Computed refractive index, elastic constant C12 and transverse speed of sound of crystals that contain barium

The following refractive index, elastic constant C12 and transverse speed of sound values were obtained from VASP calculations with PBEsol. The set comprised 11 crystals that contain barium.

| crystal | structure | long-wavelength refractive index | C12 (GPa) | transverse speed of sound (km/s) |
|---|---|---|---|---|
| KBaNbPbO6 | F-43m | 2.39 | 77.43 | 3.5 |
| BaSe | rock salt | 2.36 | 13.78 | 2.1 |
| BaSrHfTiO6 | F-43m | 2.32 | 96.82 | 4.0 |
| Ba2TiSnO6 | P4mm | 2.27 | 88.61 | 3.8 |
| BaS | rock salt | 2.25 | 17.56 | 2.4 |
| Ba2CaMoO6 | Fm-3m | 2.21 | 63.20 | 3.4 |
| Ba2YTaO6 | Fm-3m | 2.17 | 73.32 | 3.5 |
| Ba2HfO4 | I4/mmm | 2.11 | 59.48 | 2.9 |
| Ba2MgSO6 | Fm-3m | 2.06 | 109.45 | 3.6 |
| BaBiAsO6 | P312 | 2.06 | 97.36 | 2.5 |
| BaO2 | I4/mmm | 1.92 | 71.80 | 2.6 |

BaSrHfTiO6 came out with the highest transverse speed of sound, 4.0 km/s. At the other end, BaSe gave 2.1 km/s. Crystals with a higher transverse speed of sound generally had a higher elastic constant C12 as well.

Against the tendency, Ba2YTaO6 shows a higher transverse speed of sound than BaBiAsO6 (3.5 km/s vs. 2.5 km/s), while its elastic constant C12 is lower (73.32 GPa vs. 97.36 GPa). Another departure from the tendency was recorded for BaSrHfTiO6 against Ba2MgSO6. Although BaSrHfTiO6 had the higher transverse speed of sound of the two (4.0 km/s versus 3.6 km/s), its elastic constant C12 was lower than that of Ba2MgSO6 (96.82 GPa versus 109.45 GPa).

Whether each of these crystals could be synthesised was outside what the calculations showed. Some had been proposed only on paper.